Computed density of states near the Fermi level, density, formation energy and volume per atom across crystals of two elements

Using PBEsol in VASP 6.6.1, the density of states near the Fermi level, density, formation energy and volume per atom were calculated for 9 crystals of two elements, and the results are tabulated below.

| crystal | structure | DOS within 0.2 eV of the Fermi level (states/eV per atom) | density (g/cm³) | formation energy (eV/atom) | volume per atom (Å³) |
|---|---|---|---|---|---|
| Si3C | Pmn2_1 | 0.1 | 2.732 | 0.133 | 14.630 |
| CoSi | rock salt | 0.7 | 5.899 | 0.024 | 12.247 |
| NaAg2 | cubic Laves | 0.3 | 6.562 | -0.055 | 20.136 |
| Zn5Cd3 | Pmm2 | 0.3 | 8.141 | 0.096 | 16.933 |
| Ta3As5 | P4/mmm | 0.7 | 11.429 | -0.039 | 16.662 |
| PtSi | Pmmn | 0.1 | 12.934 | -0.688 | 14.326 |
| Ag5Au3 | Pm | 0.3 | 13.989 | -0.031 | 16.771 |
| LuAu | CsCl type | 0.5 | 14.664 | -0.856 | 20.877 |
| Ir5Re3 | Pmm2 | 0.7 | 22.220 | -0.145 | 14.197 |

As a tendency, a higher density goes with a lower formation energy. For Ag5Au3 and NaAg2 the order is different: Ag5Au3 has the higher density (13.989 g/cm³ versus 6.562 g/cm³), while its formation energy (-0.031 eV/atom) is higher than that of NaAg2 (-0.055 eV/atom).